## The density and volume per atom of crystals that contain nitrogen

For this comparison I took 18 crystals that contain nitrogen and calculated their density and volume per atom with SevenNet-0, using SevenNet. No calculation lies behind the mean atomic mass. The formula fixes it.

```
crystal,mean atomic mass (u),density (g/cm³),volume per atom (Å³)
YAl3N4 (P3m1),28,3.77,12.4
Zr2Nb3N5 (C2/m),53,7.62,11.6
HfW2MoN2 (P4mm),112,14.66,12.6
Zr3Hf2Ti2N7 (C2/m),59,8.59,11.4
ZrHfAlN3 (Imm2),56,8.39,11.2
BC2N (P222_1),12,3.43,5.9
Zr2HfTi2N5 (I4/mmm),53,7.79,11.2
Sc5InN6 (Cmmm),35,5.00,11.7
GaIn3N4 (Cm),59,6.52,15.0
TaMo3CN3 (P3m1),65,8.73,12.4
Sc7GaN8 (Pmm2),31,3.59,14.3
Y3InN4 (Pm-3m),55,6.30,14.4
AlGa3In4N8 (Pm),50,6.13,13.7
Li2TaNb3In2N8 (C222),51,7.69,11.0
ScInN2 (Pmn2_1),47,5.07,15.4
KTeCN (Pbcm),48,3.10,25.8
YSc2In2N5 (C2/m),48,6.21,12.8
Hf4N3 (I4/mmm),108,13.45,13.3
```

HfW2MoN2 has the highest density here (14.66 g/cm³), while KTeCN sits at the other end with 3.10 g/cm³. Crystals with a higher mean atomic mass mostly turn out to have a higher density as well. The rule does not hold for GaIn3N4 compared with Zr2HfTi2N5. Its mean atomic mass is higher (59 u versus 53 u), but its density is lower (6.52 g/cm³ versus 7.79 g/cm³). It may seem surprising that GaIn3N4, with its heavier atoms, is the less dense of the two. The explanation is the space each atom occupies, 15.0 Å³ for GaIn3N4 against 11.2 Å³ for Zr2HfTi2N5. Because density is mean atomic mass over volume per atom, the larger volume outweighs the heavier mass. The 5 crystals that contain hafnium have a mean density of 10.58 g/cm³, the others one of 5.63 g/cm³. A calculation of this kind cannot settle whether every crystal here can be made, and a few of them exist only on paper.